Effective electron mass and minimum direct gap of crystals that contain arsenic

This table holds calculated effective electron mass and minimum direct gap of 12 crystals that contain arsenic. Method: AM05, program: SIESTA. The structures used here are PBEsol relaxations. Mean atomic mass is fixed by the formula, so it is not a result of these calculations.

| crystal | structure | electron mass (mₑ) | mean atomic mass (u) | minimum direct gap (eV) |
|---|---|---|---|---|
| RbKAs2F12 | P-1 | 0.93 | 31.40 | 5.1 |
| CsKAs2F12 | P-1 | 0.93 | 34.36 | 5.2 |
| KTlAs2F12 | P-1 | 0.95 | 38.83 | 5.0 |
| AgAsF4 | Pmn2_1 | 0.81 | 43.13 | 2.3 |
| AlGa6As4P3 | R3m | 0.18 | 59.85 | 1.1 |
| Ag3AsO3 | R3c | 1.16 | 63.79 | 2.2 |
| Ga5As4P | I-4m2 | 0.05 | 67.93 | 0.9 |
| Al2GaIn2As5 | R3m | 0.04 | 72.79 | 0.3 |
| Al2GaSb2As | I-4m2 | 0.07 | 73.69 | 0.5 |
| GaIn2BAs4 | I-4 | 0.04 | 76.23 | 0.6 |
| Al2InSb2As | I-4m2 | 0.06 | 81.20 | 0.5 |
| Ba10As5Br4Cl | R-3m | 0.42 | 105.15 | 1.5 |

Crystals with a larger effective electron mass mostly have a larger minimum direct gap as well. The trend fails for Ag3AsO3 against RbKAs2F12. Effective electron mass: 1.16 mₑ and 0.93 mₑ. Minimum direct gap: 2.2 eV and 5.1 eV. So Ag3AsO3 has the larger effective electron mass, yet its minimum direct gap is smaller.